# The maximum gap near the Fermi level and distance to the site's neighbours of point defects in crystals that contain aluminium

Calculations with r2SCAN in VASP have given us the maximum gap near the Fermi level and distance to the site's neighbours of 8 point defects in crystals that contain aluminium, which are set out in the table below.

```
crystal,crystal structure,defect,max. gap near the Fermi level (eV),mean distance to neighbours (Å)
Al5SbAs2P2,Imm2,"Ge-doped, cell of 30 atoms",1.13,2.43
AlGaIn3P5,Imm2,10% Se,1.29,2.65
Al5InN6,Cm,"O-doped, cell of 36 atoms",2.79,2.02
Al2O3,C2/m,"Pb-doped, cell of 30 atoms",3.13,2.28
AlPO4,C222_1,"Pb-doped, cell of 24 atoms",4.41,2.21
GaAl3N4,Cm,"Si-doped, cell of 32 atoms",4.19,1.78
AlF3,R-3c,"Ga-doped, cell of 32 atoms",8.23,1.88
AlPS4,I-4,12.5% Ge,2.72,2.21
```

The maximum gap near the Fermi level ranges from 1.13 eV for Ge-doped Al5SbAs2P2 up to 8.23 eV for Ga-doped AlF3. In most cases, the crystals whose distance to the site's neighbours is larger are those whose maximum gap near the Fermi level is smaller. This tendency does not hold everywhere. Pb-doped Al2O3 has a larger distance to the site's neighbours than AlPS4 with 12.5% Ge (2.28 Å against 2.21 Å), yet its maximum gap near the Fermi level of 3.13 eV is larger than the 2.72 eV of AlPS4 with 12.5% Ge. The mean maximum gap near the Fermi level of the 4 crystals that contain phosphorus is 2.39 eV. The crystals that remain have a mean maximum gap near the Fermi level of 4.58 eV.